Below you'll find gap between filled and empty levels, maximum shift of a host atom and defect formation energy of 10 zinc interstitials, as calculated with PBE in the unnamed plane-wave code.

\begin{tabular}{lrrrrr}
\hline
crystal & crystal structure & defect & gap between filled and empty levels (eV) & max. shift of a host atom (Å) & defect formation energy (eV) \\
\hline
ZnCdO2 & Cm & Zn interstitial, +3\% biaxial strain in the (10-10) plane, cell of 37 atoms & 0.000 & 0.56 & 0.5 \\
ZnHg2TeS2 & Imm2 & Zn interstitial, cell of 31 atoms & 0.158 & 1.58 & 1.0 \\
MgZn3Hg2S6 & Cm & Zn interstitial, cell of 25 atoms & 0.811 & 1.45 & 1.1 \\
Zn5CdO6 & P3m1 & Zn interstitial, cell of 37 atoms & 0.000 & 1.41 & 1.4 \\
MgZn2Te3 & Pmm2 & Zn interstitial, cell of 25 atoms & 0.403 & 0.18 & 1.6 \\
MgZnCd2S2O2 & Amm2 & Zn interstitial, cell of 33 atoms & 0.111 & 1.57 & 1.9 \\
MnZnS2 & Cm & Zn interstitial, cell of 33 atoms & 0.000 & 2.90 & 2.0 \\
Zn2SeS & P-4m2 & Zn interstitial, cell of 33 atoms & 0.000 & 0.12 & 3.1 \\
MgZn3O4 & P3m1 & Zn interstitial, cell of 33 atoms & 0.195 & 0.77 & 3.7 \\
Zn2Al3InO8 & Cm & Zn interstitial, cell of 29 atoms & 0.900 & 0.35 & 4.5 \\
\hline
\end{tabular}

The 3 crystals that contain cadmium have a mean gap between filled and empty levels of 0.037 eV, the others one of 0.352 eV. There's no obvious connection between gap between filled and empty levels and defect formation energy in these numbers.